Calculated distance to the site's neighbours and change in volume per atom of gallium-doped crystals

PET-OMAD-S+D3(BJ) calculations performed in UPET 0.3.1 provide the distance to the site's neighbours and change in volume per atom of the 12 gallium-doped crystals collected here.

| crystal | crystal structure | defect | mean distance to neighbours (Å) | change in volume (%) |
|---|---|---|---|---|
| Mg2ZnCdO4 | Amm2 | Ga-doped, cell of 32 atoms | 1.8688 | -1.85 |
| In2AsP | Pm | Ga-doped, cell of 24 atoms | 2.4219 | -1.79 |
| In5As4P | R3m | Ga-doped, cell of 30 atoms | 2.4522 | -1.41 |
| ZnSnO3 | R3c | Ga-doped, cell of 40 atoms | 2.0105 | -1.35 |
| Mg2C | antifluorite | Ga-doped, cell of 24 atoms | 2.2464 | -1.21 |
| AlP | zinc blende | Ga-doped, cell of 32 atoms | 2.3412 | -0.12 |
| ZnCu2GeS4 | Pmn2_1 | Ga-doped, cell of 32 atoms | 2.2581 | 0.02 |
| TiO2 | P4_2/mnm | Ga-doped, +1.2% biaxial strain in the (001) plane, cell of 24 atoms | 1.9854 | 0.12 |
| Cu2ZnSnS4 | I-42m | Ga-doped, cell of 32 atoms | 2.2938 | 0.53 |
| ZnCd3Se4 | P-43m | Ga-doped, cell of 32 atoms | 2.4231 | 0.74 |
| SiC | P6_3mc | Ga-doped, cell of 48 atoms | 1.9731 | 0.77 |
| Cu2ZnSnSe4 | I-4 | Ga-doped, cell of 32 atoms | 2.4347 | 2.41 |

Within this set, the distance to the site's neighbours gives no useful indication of the change in volume per atom. No crystal in the table exceeds the change in volume per atom of Ga-doped Cu2ZnSnSe4 (2.41 %), and none falls below that of Ga-doped Mg2ZnCdO4 (-1.85 %).